Calculated values of elastic constant C44, minimum direct gap, volume per atom and effective electron mass follow for 6 crystals of space group R-3m. Method: vdW-DF-cx. Program: SIESTA 5.4.2.

```
crystal   C44 (GPa)  minimum direct gap (eV)  volume per atom (Å³)  electron mass (mₑ)
K5ICl4        14.35                    3.825                33.665                0.45
Ba2CuO2F      14.77                    2.389                21.511                0.90
ScInN2        86.74                    2.326                12.105                0.66
Cd2I3Cl        5.86                    1.897                33.532                0.42
CaZnTe2       21.90                    1.250                27.808                0.24
MgZnSe2       33.68                    0.910                20.043                0.22
```

Crystals with a larger volume per atom mostly have a lower elastic constant C44. K5ICl4 goes against this. Its volume per atom is larger than that of Cd2I3Cl (33.665 Å³ against 33.532 Å³), yet its elastic constant C44 is higher (14.35 GPa against 5.86 GPa).